## Calculated density of states near the Fermi level and Fermi velocity of crystals of the WC type

Shown below are 6 crystals of the WC type with their density of states near the Fermi level and Fermi velocity. All values were calculated with AM05 using SIESTA 5.4.2. All structures used here had previously been relaxed with PBEsol.

```
crystal  DOS within 0.2 eV of the Fermi level (states/eV per atom)  mean Fermi velocity (×10⁵ m/s)
NiPt                                                         1.742                             2.4
CoAg                                                         1.262                             2.8
AgRu                                                         1.412                             3.4
AlAg                                                         0.237                            10.0
InAg                                                         0.273                            11.7
AgSn                                                         0.333                            12.1
```

On the whole, the crystals whose density of states near the Fermi level is higher are those whose Fermi velocity is lower. AgSn and AlAg go against this tendency. The density of states near the Fermi level of AgSn is higher (0.333 states/eV per atom against 0.237 states/eV per atom), while its Fermi velocity is higher: 12.1 ×10⁵ m/s against 10.0 ×10⁵ m/s. Among these crystals, the density of states near the Fermi level is highest for NiPt and lowest for AlAg, at 1.742 states/eV per atom and 0.237 states/eV per atom respectively.